## The ionisation energy and minimum direct gap of selected films that contain aluminium, as calculated

Each row of the table corresponds to one of 14 films that contain aluminium and gives its ionisation energy and minimum direct gap. The values were calculated with PBE+D3 using CP2K. The geometries come from an earlier relaxation with PBE and were kept as they were for the present calculations.

\begin{tabular}{lrrrr}
\hline
crystal & crystal structure & film & ionisation energy (eV) & minimum direct gap (eV) \\
\hline
Al3Ga3Sb3As2P(10-10) & P31m & 6.3 Å & 4.95 & 0.82 \\
AlN(110) & zinc blende & 12.4 Å & 5.72 & 2.92 \\
ZnAlInO4(11-20) & R3m & 4.9 Å & 5.76 & 1.28 \\
Al4AsP3(11-20) & R3m & 7.9 Å & 5.80 & 1.55 \\
GaAlAs2(11-20) & R3m & 8.1 Å & 5.20 & 1.43 \\
AlPO4(001) & P2\_1 & 4.5 Å & 8.24 & 5.52 \\
AlInS3(10-10) & R-3 & 7.3 Å & 6.42 & 1.47 \\
Al2O3(11-20) & R-3c & 4.8 Å & 6.77 & 2.88 \\
Al2Ga2InSb5(100) & Imm2 & 4.5 Å & 4.91 & 1.32 \\
Al3Ga2As2P3(11-20) & R3m & 7.9 Å & 5.53 & 1.55 \\
Al5As4P(11-20) & R3m & 8.0 Å & 5.35 & 1.48 \\
Al2GaSb3(11-20) & P3m1 & 8.8 Å & 4.75 & 1.16 \\
AlInO3(11-20) & R3c & 7.8 Å & 6.67 & 1.69 \\
Al2Ga3As3P2(11-20) & R3m & 4.0 Å & 5.61 & 1.97 \\
\hline
\end{tabular}

- In general, the minimum direct gap follows the ionisation energy: where the ionisation energy is higher, the minimum direct gap is usually larger too.
- One departure from this trend is ZnAlInO4(11-20): its ionisation energy of 5.76 eV is higher than that of Al5As4P(11-20) (5.35 eV), yet its minimum direct gap, 1.28 eV, is smaller than the 1.48 eV of Al5As4P(11-20).
- Among the crystals listed, the largest minimum direct gap belongs to AlPO4(001) (5.52 eV) and the smallest minimum direct gap to Al3Ga3Sb3As2P(10-10) (0.82 eV).
- Taken together, the 4 crystals in the table that contain oxygen reach a mean minimum direct gap of 2.84 eV, while the others average 1.57 eV.